# Films that contain strontium compared by minimum direct gap, electron affinity and surface energy

Using SIESTA with PBEsol, we obtained the minimum direct gap, electron affinity and surface energy of 8 films that contain strontium, listed in the table below.

| crystal | crystal structure | film | minimum direct gap (eV) | electron affinity (eV) | surface energy (J/m²) |
|---|---|---|---|---|---|
| SrHfO3(100) | I4/mcm | 8.6 Å | 3.789 | 1.9 | 1.454 |
| SrF2(311) | fluorite | 8.8 Å | 5.547 | 0.6 | 1.067 |
| SrAl2Si2(11-20) | P-3m1 | 8.4 Å | 0.770 | 3.1 | 0.950 |
| SrZn2Sb2(10-11) | P-3m1 | 6.9 Å | 0.664 | 3.6 | 0.697 |
| SrMg2Bi2(11-20) | P-3m1 | 7.2 Å | 0.548 | 3.4 | 0.675 |
| SrSnS3(010) | Pnma | 3.9 Å | 2.568 | 3.9 | 0.350 |
| BaSrH4(101) | P4/mmm | 10.6 Å | 1.538 | 2.3 | 0.331 |
| BaSrI2F2(11-20) | R-3m | 4.3 Å | 3.818 | 1.6 | 0.214 |

Of all entries, SrSnS3(010) has the largest electron affinity, 3.9 eV, and SrF2(311) the smallest, 0.6 eV. Crystals with a larger electron affinity mostly have a smaller minimum direct gap. An exception appears between SrSnS3(010) (electron affinity 3.9 eV, minimum direct gap 2.568 eV) and SrAl2Si2(11-20) (electron affinity 3.1 eV, minimum direct gap 0.770 eV). The electron affinity is larger for SrSnS3(010), but its minimum direct gap is larger.